**Maximum shift of a host atom, maximum gap near the Fermi level and defect formation energy: point defects in crystals that contain arsenic**

We calculated the maximum shift of a host atom, maximum gap near the Fermi level and defect formation energy of 8 point defects in crystals that contain arsenic with PBE, using GPAW 26.7.0. The table collects the results.

```
crystal	crystal structure	defect	max. shift of a host atom (Å)	max. gap near the Fermi level (eV)	defect formation energy (eV)
AlGa2As3	Imm2	Ga vacancy, cell of 29 atoms	0.26	0.7	3.50
LiGaAsI	R3m	As vacancy, cell of 27 atoms	0.69	0.7	2.69
GaAlAs2	P-4m2	Cu interstitial, cell of 33 atoms	0.08	0.5	1.80
LiBeAs	P4/nmm	H interstitial, cell of 49 atoms	0.27	1.0	1.64
AlGaInAs3	Cm	In-on-Ga antisite (site 2 of 2), cell of 24 atoms	0.13	0.3	0.27
Ga3AlAs4	Pm	Li interstitial, cell of 33 atoms	0.12	0.4	0.19
SiGe5AsP5	–	As-on-P antisite (site 3 of 5), sheet, cell of 36 atoms	0.04	1.5	-0.01
AlIn3AsP3	Pm	P-on-As antisite, cell of 32 atoms	0.07	0.8	-0.08
```

No clear link between the maximum gap near the Fermi level and the defect formation energy shows up in these rows. Split the table: 5 crystals contain gallium. Their mean maximum gap near the Fermi level is 0.5 eV, against 1.1 eV for the rest. The maximum gap near the Fermi level ranges from 0.3 eV for the In-on-Ga antisite in AlGaInAs3 up to 1.5 eV for the As-on-P antisite in SiGe5AsP5.

These are neutral defects. Atoms removed or added are exchanged with the pure elements.